### Crystals of space group P4/mmm compared by formation energy, mean nearest-neighbour distance, density and effective electron mass

The following values of the formation energy, mean nearest-neighbour distance, density and effective electron mass refer to 6 crystals of space group P4/mmm and were obtained from r2SCAN calculations performed with VASP 6.6.1.

```
crystal    formation energy (eV/atom)  mean nearest-neighbour distance (Å)  density (g/cm³)  electron mass (mₑ)
CsMg4AsN2                      -0.572                                 2.40            3.450                 0.2
BaCaSn2O6                      -2.431                                 2.19            6.252                 0.2
LaMgNO                         -1.964                                 2.34            5.239                 0.3
Al5GaN6                        -1.290                                 2.01            4.741                 0.5
BaZrAl2O6                      -3.218                                 2.00            6.007                 0.7
Sr2LiAuO4                      -2.121                                 2.18            6.585                 1.1
```

At the upper end of the density values stands Sr2LiAuO4, with 6.585 g/cm³. At the lower end stands CsMg4AsN2, with 3.450 g/cm³. The density and the formation energy tend to move in opposite directions: where the density is higher, the formation energy is mostly lower. Sr2LiAuO4 and BaZrAl2O6 illustrate that the relation is not strict: Sr2LiAuO4 has the higher density of the two (6.585 g/cm³ against 6.007 g/cm³), yet the higher formation energy (-2.121 eV/atom against -3.218 eV/atom). The 3 crystals that contain nitrogen have a mean density of 4.477 g/cm³, against 6.281 g/cm³ for the remaining entries.